The minimum direct gaps of the 12 crystals that contain sulfur in the following table are calculated values, obtained with RPBE as implemented in GPAW. Each structure entered these calculations after a prior relaxation with PBE. The mean atomic mass is fixed by the formula of each crystal and is therefore not a calculated quantity.

| crystal | minimum direct gap (eV) | mean atomic mass (u) |
|---|---|---|
| SiGe2SnS5 (Cm) | 1.13 | 50.26 |
| NbAu3Se3S (R3m) | 1.10 | 119.10 |
| TeS2 (P4_32_12) | 1.06 | 63.91 |
| TaNbS5 (Pmn2_1) | 0.99 | 62.02 |
| Ba2LaNbS6 (C2/m) | 0.83 | 69.88 |
| Zr3PtS8 (R-3m) | 0.76 | 60.44 |
| Cd4Te3S (P-4m2) | 0.68 | 108.06 |
| Cu2Ag2SO (Cmm2) | 0.66 | 65.15 |
| Cd2TeS (Cm) | 0.58 | 96.12 |
| Mg3ZnS4 (Pm-3m) | 0.49 | 33.32 |
| Pb2SeS (P4/mmm) | 0.40 | 131.36 |
| GaInS3 (R3c) | 0.38 | 56.14 |

No consistent pattern links the mean atomic mass to the minimum direct gap among the crystals listed. The 3 crystals that contain niobium have a mean minimum direct gap of 0.97 eV, while the remaining ones average 0.68 eV.